## Shear modulus and longitudinal speed of sound for a set of crystals that contain lead

Here we present shear modulus and longitudinal speed of sound for 13 crystals that contain lead, all calculated with rev-vdW-DF2 in CP2K.

| crystal | structure | shear modulus (GPa) | longitudinal speed of sound (km/s) |
|---|---|---|---|
| Pd3Pb | Cu3Au type | 45.82 | 3.907 |
| IrPb | NiAs type | 38.79 | 3.371 |
| PtPb | NiAs type | 31.69 | 3.081 |
| CdPbS2 | C2/m | 27.35 | 3.816 |
| Pb4TeS3 | Pm-3m | 27.34 | 3.403 |
| Pb2TeS | P4/mmm | 26.02 | 3.252 |
| Pb4Te3S | Pm-3m | 24.95 | 3.154 |
| Pb2TeSe | P4/mmm | 24.90 | 3.122 |
| PbTe | rock salt | 24.73 | 3.069 |
| PdPb | NiAs type | 22.76 | 3.122 |
| LaSnPb2 | P4/mmm | 19.63 | 2.859 |
| Ag2PbPI | P3m1 | 15.22 | 2.903 |
| K2Pb2SbP | P3m1 | 12.35 | 2.733 |

- The longitudinal speed of sound and the shear modulus broadly rise together: where the longitudinal speed of sound is higher, the shear modulus is mostly higher.
- The trend does not hold for Pb2TeS and PtPb. Although Pb2TeS has the higher longitudinal speed of sound (3.252 km/s versus 3.081 km/s), its shear modulus of 26.02 GPa is lower than the 31.69 GPa of PtPb.
- In this set, the longitudinal speed of sound spans 2.733 km/s (K2Pb2SbP) to 3.907 km/s (Pd3Pb).